# Table: density of states near the Fermi level and lattice parameter c for crystals of space group Cmmm that contain oxygen

Below are 10 crystals of space group Cmmm that contain oxygen with their density of states near the Fermi level and lattice parameter c, as calculated in SIESTA 5.4.2 with PBE.

```
crystal    DOS within 0.2 eV of the Fermi level (states/eV per atom)  c (Å)
NbMoO4                                                          0.57  2.828
TiWO4                                                           0.62  2.876
MnMoO4                                                          0.61  2.936
VSO                                                             0.53  2.955
WSO                                                             0.39  2.969
TiNbO4                                                          0.59  2.996
TiTaO4                                                          0.51  3.024
MnPtO4                                                          0.35  3.075
BiSbSe2O2                                                       0.50  3.293
SrCu2O3                                                         0.32  3.580
```

In terms of density of states near the Fermi level, SrCu2O3 sits at the low end with 0.32 states/eV per atom and TiWO4 at the high end with 0.62 states/eV per atom. There is a rough trend that the lattice parameter c is smaller where the density of states near the Fermi level is higher. MnMoO4 and NbMoO4 do not follow this. The density of states near the Fermi level of MnMoO4 is higher (0.61 states/eV per atom versus 0.57 states/eV per atom), but its lattice parameter c of 2.936 Å is larger than the 2.828 Å of NbMoO4. Crystals that contain titanium (3 of them) have a mean density of states near the Fermi level of 0.57 states/eV per atom, compared with 0.47 states/eV per atom for the others.